### Point defects in crystals that contain tellurium: defect formation energy, outward shift of the neighbours and maximum shift of a host atom

The table below lists the defect formation energy, outward shift of the neighbours and maximum shift of a host atom of 10 point defects in crystals that contain tellurium, calculated with PBEsol in GPAW 26.7.0.

| crystal | crystal structure | defect | defect formation energy (eV) | mean outward shift of neighbours (Å) | max. shift of a host atom (Å) |
|---|---|---|---|---|---|
| RhTe2 | Pa-3 | Rh vacancy, cell of 23 atoms | -0.28 | -0.04 | 0.073 |
| GeBiTe2 | R-3m | Te-on-Ge antisite, cell of 28 atoms | 0.31 | 0.14 | 0.148 |
| Zn4TeSe2S | Pm | Te-on-Se antisite (site 1 of 2), cell of 32 atoms | 0.62 | 0.12 | 0.141 |
| ScTaGe2Te2 | P4mm | Te-on-Ge antisite, cell of 24 atoms | 0.77 | 0.09 | 0.172 |
| SnPbTeS | R3m | Pb vacancy, cell of 27 atoms | 1.02 | 0.08 | 0.246 |
| Pb2TeSe | C2/m | Pb vacancy (next to 2 Se and 4 Te), cell of 23 atoms | 1.84 | -0.03 | 0.226 |
| GeTe | Cm | Te vacancy, −1.6% biaxial strain in the (10-10) plane, cell of 31 atoms | 1.95 | -0.14 | 0.630 |
| Ga2Tl2Te3Se | Fmm2 | Se vacancy, cell of 31 atoms | 2.16 | -0.20 | 0.332 |
| Na2Li2TeSe | R3m | Na vacancy (next to 6 Li, 3 Se and 1 Te), cell of 23 atoms | 2.47 | -0.20 | 0.597 |
| TiRuTe | half-Heusler | Ru-on-Te antisite, cell of 24 atoms | 4.09 | -0.10 | 0.103 |

Where the defect formation energy is higher, the outward shift of the neighbours is usually smaller. Not every pair follows this. For the Te-on-Ge antisite in ScTaGe2Te2 and the Rh vacancy in RhTe2 the defect formation energy is 0.77 eV and -0.28 eV, and the outward shift of the neighbours is 0.09 Å and -0.04 Å, so the Te-on-Ge antisite in ScTaGe2Te2 has the higher defect formation energy but the larger outward shift of the neighbours.

We treat the defects as neutral and take the pure elements as the source and sink of atoms for their energies.